For 9 crystals that contain silicon, the formation energy, volume per atom, maximum zone-centre phonon frequency without LO shift and minimum optical phonon frequency were calculated with r2SCAN. The program used was the unnamed code. The table below shows the results.

| crystal | structure | formation energy (eV/atom) | volume per atom (Å³) | max. phonon at Γ, no LO shift (cm⁻¹) | min. optical phonon at Γ (cm⁻¹) |
|---|---|---|---|---|---|
| SiGe2Sn3 | P3m1 | 0.071 | 28.2 | 339.2 | 44 |
| CuSiP2 | I-42d | −0.175 | 17.7 | 465.9 | 109 |
| ZrSiC2 | P-4m2 | −0.063 | 13.3 | 737.5 | 236 |
| HfSiC2 | P-4m2 | −0.117 | 13.1 | 763.3 | 228 |
| TiSiC2 | P-4m2 | −0.193 | 11.7 | 774.4 | 275 |
| Li2SiF6 | P321 | −3.384 | 9.6 | 802.9 | 94 |
| ZrSi3Ge2N8 | Cc | −0.898 | 12.1 | 1024.3 | 113 |
| HfSi3Ge2N8 | Cc | −0.919 | 12.1 | 1027.2 | 94 |
| SiPbO4 | F-43m | −1.617 | 24.0 | 1055.0 | −157 |

The table shows a tendency for the formation energy to decrease as the maximum zone-centre phonon frequency without LO shift increases. Some crystals do not fit this tendency. Compare HfSi3Ge2N8 and Li2SiF6. HfSi3Ge2N8 has the higher maximum zone-centre phonon frequency without LO shift, 1027.2 cm⁻¹ against 802.9 cm⁻¹. Its formation energy, however, is higher: −0.919 eV/atom against −3.384 eV/atom. The series TiSiC2 −0.193 eV/atom, ZrSiC2 −0.063 eV/atom, HfSiC2 −0.117 eV/atom differs in one element only, which moves down a group of the periodic table. Along the series the formation energy goes up at some steps and down at others. When a phonon frequency in the table is negative, read it as imaginary. A structure with imaginary frequencies is not stable in the form in which it was computed.